### Computed effective hole mass, band gap and volume per atom across crystals that contain selenium

We ran PBEsol calculations in VASP for 12 crystals that contain selenium, and the table shows the resulting effective hole mass, band gap and volume per atom.

| crystal | hole mass (mₑ) | band gap (eV) | volume per atom (Å³) |
|---|---|---|---|
| Sc2SeO2 (I4/mmm) | 0.5 | 1.14 | 14.5 |
| Mg3SeS2 (R3) | 0.7 | 2.98 | 23.7 |
| Cd3Se2S (I-4m2) | 0.2 | 0.61 | 27.0 |
| Mg2HgSe2S (I-4m2) | 0.3 | 1.02 | 25.8 |
| Mg3Te2Se (I-4m2) | 0.4 | 2.09 | 30.8 |
| Zn4TeSeS2 (P-42m) | 0.2 | 1.07 | 22.1 |
| Na2Se (antifluorite) | 0.7 | 1.99 | 25.9 |
| BeCd5Se3S3 (P3m1) | 0.3 | 0.72 | 24.7 |
| MgZn3CdSe5 (R3m) | 0.3 | 0.91 | 24.3 |
| CaY4CdSe8 (F-43m) | 0.5 | 1.20 | 28.9 |
| MgZnCd2Se4 (Imm2) | 0.3 | 0.96 | 26.2 |
| AlGaIn2Se6 (P1) | 0.4 | 0.77 | 26.9 |

Crystals with a larger band gap tend to have a larger effective hole mass as well, though not in every case. One exception is Zn4TeSeS2. Its band gap is larger than that of AlGaIn2Se6 (1.07 eV against 0.77 eV), yet its effective hole mass is smaller (0.2 mₑ against 0.4 mₑ). At the upper end of the band gap range is Mg3SeS2, with 2.98 eV. At the lower end is Cd3Se2S, with 0.61 eV.

With PBEsol, calculated band gaps usually come out smaller than those from measurements.